Computed gap between filled and empty levels and maximum atomic spin moment of point defects in crystals that contain zinc

Calculations with GPAW 26.7.0 at the PBE0@PBE level supply the gap between filled and empty levels and maximum atomic spin moment of the 8 point defects in crystals that contain zinc assembled in the table. The geometries entering these calculations stem from an earlier relaxation with PBEsol.

| crystal | crystal structure | defect | gap between filled and empty levels (eV) | max. spin moment of an atom (μB) |
|---|---|---|---|---|
| ZnGeO3 | R-3 | Zn-on-Ge antisite, cell of 40 atoms | 1.41 | 0.180 |
| Mg2ZnO3 | C2/m | Au-doped, cell of 36 atoms | 2.52 | 0.472 |
| Li6ZnCl8 | Fm-3m | Cl interstitial, cell of 31 atoms | 2.36 | 0.259 |
| ZnBe3O4 | I-42m | Zn vacancy, +0.5% biaxial strain in the (001) plane, cell of 31 atoms | 2.69 | 0.287 |
| Na2Zn2S3 | P2_1/c | Pb-doped, cell of 28 atoms | 1.75 | 0.178 |
| ZnSb2O4 | P4_2/mbc | Sn-doped, cell of 28 atoms | 1.65 | 0.201 |
| Mg3Zn2O5 | C2/m | Ag-doped, cell of 30 atoms | 2.15 | 0.398 |
| ZnCl2 | I-42d | Au-doped, cell of 30 atoms | 2.24 | 0.417 |

The Zn-on-Ge antisite in ZnGeO3 has the smallest gap between filled and empty levels in the table, 1.41 eV, whereas that of the Zn vacancy in ZnBe3O4, 2.69 eV, is the largest. On the whole, the gap between filled and empty levels and the maximum atomic spin moment rise together: where the gap between filled and empty levels is larger, the maximum atomic spin moment is usually larger too. A counterexample is provided by the Cl interstitial in Li6ZnCl8, whose gap between filled and empty levels is larger than that of Ag-doped Mg3Zn2O5 (2.36 eV against 2.15 eV) while its maximum atomic spin moment is smaller (0.259 μB against 0.398 μB).